**Mean nearest-neighbour distance, formation energy, density and minimum direct gap for a set of crystals that contain tungsten**

This table holds the mean nearest-neighbour distance, formation energy, density and minimum direct gap of 10 crystals that contain tungsten. All values were computed in SIESTA at the revPBE level.

```
crystal   structure  mean nearest-neighbour distance (Å)  formation energy (eV/atom)  density (g/cm³)  minimum direct gap (eV)
HfWO5          I4mm                               1.8865                       −2.49              5.3                    1.479
Li2HfWO6       P4/m                               2.0402                       −2.48              6.6                    2.360
ZrWO5          I4mm                               1.8907                       −2.47              4.2                    1.322
Li2TiWO6       P4/m                               2.0105                       −2.39              5.2                    1.825
TiWO5          I4mm                               1.8679                       −2.31              4.1                    0.668
WO3         P-42_1m                               1.8045                       −2.12              6.6                    1.056
WO3          P4/ncc                               1.8395                       −2.06              6.6                    0.548
WO3          P6/mmm                               1.9248                       −2.02              6.2                    1.278
Li2WGeO6       P4/m                               2.0038                       −1.84              5.7                    1.596
WSnO5          I4mm                               1.8811                       −1.50              4.6                    1.647
```

No crystal here has a minimum direct gap above that of Li2HfWO6, which is 2.360 eV, and none has one below that of WO3 (P4/ncc), which is 0.548 eV. In most cases a crystal whose minimum direct gap is larger than another's also has a mean nearest-neighbour distance that is larger. This does not hold for WSnO5 against WO3 (P6/mmm). With 1.647 eV its minimum direct gap is larger than the 1.278 eV of WO3 (P6/mmm), but its mean nearest-neighbour distance is smaller: 1.8811 Å compared with 1.9248 Å. Averaged over the 3 crystals that contain lithium, the minimum direct gap is 1.927 eV. Over the rest it is 1.143 eV. Replacing one element by the next heavier one of its group raises the minimum direct gap each time: TiWO5 0.668 eV, ZrWO5 1.322 eV, HfWO5 1.479 eV.